### Computed band gaps of crystals that contain caesium

The table lists 8 crystals that contain caesium together with their band gaps, calculated with HSE06 in VASP 6.6.1. The crystal structures had previously been relaxed with PBEsol. Unlike the other columns, the mean atomic mass is obtained from the formula and not from calculation.

```
crystal   structure  mean atomic mass (u)  band gap (eV)
CsK3S6           Cm                 44.26           2.50
CsKNiF6       F-43m                 38.30           4.24
CsNaNiF6      F-43m                 36.51           4.09
CsKPb2I6     P4/mmm                134.78           1.86
CsRbNiF6      F-43m                 43.45           4.34
CsK3Se6          Cm                 72.40           1.57
Cs2PdCl4     P4/mmm                 73.43           3.42
CsRbTeI6      F-43m                123.04           1.80
```

Crystals with a higher mean atomic mass tend to have a smaller band gap. The tendency does not hold for CsKPb2I6 and CsK3Se6. With a mean atomic mass of 134.78 u, CsKPb2I6 exceeds CsK3Se6 (72.40 u), but the band gap of CsKPb2I6, 1.86 eV, is larger than that of CsK3Se6, 1.57 eV. Averaged over the 3 crystals that contain nickel, the band gap is 4.22 eV, compared with 2.23 eV for the others.